We calculated the work function and density of states near the Fermi level of 7 sheets that contain selenium. The method was PBE, and the program was CP2K 2026.2. The atomic positions and cell shapes were taken from a prior PBE+D3(BJ) relaxation.

```
crystal                    form  work function (eV)  DOS within 0.2 eV of the Fermi level (states/eV per atom)
ReMoSe4                2 layers               4.163                                                       0.41
TiTaSe2S2              2 layers               5.198                                                       0.44
TaSe2      parallel, Se over Se               5.410                                                       0.80
TaMoSe4                2 layers               5.422                                                       0.58
NbSe2      parallel, Se over Se               5.561                                                       0.87
Nb3Se2S4               2 layers               5.897                                                       0.84
HfSnSe4                2 layers               5.958                                                       0.22
```

The data give no sign of a systematic connection between density of states near the Fermi level and work function. Of all crystals listed, NbSe2 has the highest density of states near the Fermi level (0.87 states/eV per atom). HfSnSe4 has the lowest density of states near the Fermi level (0.22 states/eV per atom).